Below: density of states near the Fermi level, degree of spin polarisation near the Fermi level and net spin moment per atom for 11 crystals of two elements, as calculated with PBEsol in FLEUR.

| crystal | DOS within 0.2 eV of the Fermi level (states/eV per atom) | degree of spin polarisation (%) | net moment per atom (μB) |
|---|---|---|---|
| Co3Ru4 (R-3m) | 1.39 | 3 | 0.356 |
| MnSn2 (P4/mmm) | 0.70 | 8 | 0.995 |
| LaNi5 (P6/mmm) | 1.16 | 9 | 0.116 |
| CoRh (Amm2) | 1.44 | 15 | 1.011 |
| CrGe (P2_13) | 0.97 | 28 | 0.369 |
| FeSe (NiAs type) | 1.06 | 38 | 0.941 |
| FePt (R-3m) | 0.76 | 49 | 1.575 |
| FeCo3 (Pmmm) | 1.00 | 54 | 1.800 |
| FeNi (C2/m) | 0.86 | 55 | 1.586 |
| FePd (NiAs type) | 0.76 | 62 | 1.589 |
| DyMg2 (P6_3/mmc) | 4.03 | 81 | 1.565 |

At the top of the range for net spin moment per atom stood FeCo3 with 1.800 μB, and at the bottom stood LaNi5 with 0.116 μB. Crystals with a larger net spin moment per atom mostly had a higher degree of spin polarisation near the Fermi level as well. FeCo3 and DyMg2 were one exception. Although FeCo3 had the larger net spin moment per atom (1.800 μB, against 1.565 μB for DyMg2), its degree of spin polarisation near the Fermi level of 54 % was lower than the 81 % of DyMg2. Although the net spin moment per atom was almost equal for FePt and DyMg2 (1.575 μB, 1.565 μB), the degree of spin polarisation near the Fermi level was 49 % for FePt and 81 % for DyMg2. Averaged over the 5 crystals that contain iron, the net spin moment per atom was 1.498 μB, against 0.735 μB for the rest.